Calculated maximum shift of a host atom, outward shift of the neighbours and defect formation energy of selenium vacancies in crystals that contain selenium

For 11 selenium vacancies in crystals that contain selenium, the maximum shift of a host atom, outward shift of the neighbours and defect formation energy were obtained from r2SCAN calculations in VASP and are collected in the following table.

```
crystal	crystal structure	defect	max. shift of a host atom (Å)	mean outward shift of neighbours (Å)	defect formation energy (eV)
MgCd4Te2Se3	Cm	Se vacancy (next to 4 Cd), cell of 29 atoms	0.87	-0.183	3.0
ZrHfSe4	R-3m	Se vacancy (next to 1 Hf, 3 Se and 3 Zr), cell of 23 atoms	0.68	-0.200	0.6
ZnCr2Se4	spinel	Se vacancy, cell of 27 atoms	0.64	0.253	3.2
Sn4Se5S3	Cm	Se vacancy (site 1 of 3), cell of 23 atoms	0.56	0.051	1.3
OsSe2	Pa-3	Se vacancy, cell of 23 atoms	0.29	0.004	3.9
NiSe	NiAs type	Se vacancy, cell of 31 atoms	0.17	0.159	0.7
Cd4Se3S	Pm-3m	Se vacancy, cell of 31 atoms	0.09	0.066	2.4
Rb2Li2SeS	P2_1/m	Se vacancy, cell of 23 atoms	0.08	0.040	5.1
ThSbSe	P4/nmm	Se vacancy, cell of 23 atoms	0.07	0.026	4.6
LaSe	rock salt	Se vacancy, cell of 31 atoms	0.01	0.015	5.0
SrSe	rock salt	Se vacancy, cell of 31 atoms	0.01	-0.014	5.2
```

No consistent trend linking the outward shift of the neighbours to the defect formation energy can be identified from the values listed. The outward shift of the neighbours ranges from -0.200 Å for the Se vacancy in ZrHfSe4 to 0.253 Å for the Se vacancy in ZnCr2Se4. The energies reported for the defects, which are all neutral, correspond to the exchange of atoms with the pure elements.